For this sheet I ran PBE calculations in VASP on 16 crystals of space group I-4m2. The table gives the resulting volumes per atom. I did not calculate the mean atomic mass. It is fixed by the chemical formula alone.

| crystal | volume per atom (Å³) | mean atomic mass (u) |
|---|---|---|
| Pb5Te2S3 | 41.1 | 138.74 |
| InSb | 28.3 | 118.29 |
| ZnHg4S5 | 25.5 | 102.80 |
| Ge2Sn3C | 25.0 | 85.57 |
| CsFeNiAs2 | 22.4 | 79.46 |
| B8Bi3SbAs4 | 16.9 | 70.93 |
| Zn2CdSeS2 | 23.2 | 64.38 |
| HfTiS4 | 22.1 | 59.10 |
| Hf2WSiO8 | 12.0 | 58.07 |
| MnFeCo2 | 10.6 | 57.16 |
| HfNbO4 | 13.8 | 55.90 |
| Mg5Te2S3 | 27.1 | 47.29 |
| Ti4SeC | 16.8 | 47.07 |
| FeS | 16.8 | 43.95 |
| ZrTiSiSnO8 | 11.8 | 34.49 |
| CaMgHN | 13.5 | 19.85 |

Among these crystals, the volume per atom of Pb5Te2S3 is largest, at 41.1 Å³, while that of MnFeCo2 is smallest, at 10.6 Å³. Crystals with a higher mean atomic mass mostly have a larger volume per atom as well.

Not every pair follows this. For B8Bi3SbAs4 the mean atomic mass is 70.93 u and for Mg5Te2S3 it is 47.29 u, so B8Bi3SbAs4 has the higher mean atomic mass, yet the volume per atom of B8Bi3SbAs4, 16.9 Å³, is smaller than that of Mg5Te2S3, 27.1 Å³. A further exception is MnFeCo2 against FeS: MnFeCo2 has the higher mean atomic mass (57.16 u versus 43.95 u), but its volume per atom is smaller, at 10.6 Å³ compared with 16.8 Å³. Averaged over the 3 crystals that contain oxygen, the volume per atom is 12.5 Å³. The remaining crystals average 22.3 Å³.